## Calculated density of states at the Fermi level, mean nearest-neighbour distance and Fermi velocity of crystals that contain molybdenum

Calculated values (r2SCAN, the unnamed code) of the density of states at the Fermi level, mean nearest-neighbour distance and Fermi velocity for 7 crystals that contain molybdenum follow. Unlike the other columns, the mean atomic mass needs no calculation beyond the formula.

| crystal | DOS at the Fermi level (states/eV per atom) | mean nearest-neighbour distance (Å) | mean Fermi velocity (×10⁵ m/s) | mean atomic mass (u) |
|---|---|---|---|---|
| MoS3 (ReO3 type) | 0.689 | 2.3319 | 5.5 | 48.03 |
| MoN (rock salt) | 0.864 | 2.1616 | 5.9 | 54.98 |
| NbAlMo2 (Heusler) | 0.816 | 2.7441 | 4.4 | 77.95 |
| MoSe3 (ReO3 type) | 0.782 | 2.4600 | 5.7 | 83.22 |
| TaMo (Cmmm) | 0.701 | 2.7431 | 6.7 | 138.45 |
| Ta2CdMo (Heusler) | 0.187 | 2.8432 | 2.5 | 142.56 |
| Ta2InMo (Heusler) | 1.468 | 2.8571 | 2.3 | 143.17 |

On the whole, as Fermi velocity rises, mean nearest-neighbour distance falls, with some departures. TaMo and MoS3 do not fit. The Fermi velocity is higher for TaMo (6.7 ×10⁵ m/s against 5.5 ×10⁵ m/s), while the mean nearest-neighbour distance of TaMo is larger (2.7431 Å against 2.3319 Å). Averaged over the 3 crystals that contain tantalum, the Fermi velocity is 3.8 ×10⁵ m/s. For the remaining crystals it is 5.4 ×10⁵ m/s. Fermi velocity ranges from 2.3 ×10⁵ m/s for Ta2InMo to 6.7 ×10⁵ m/s for TaMo.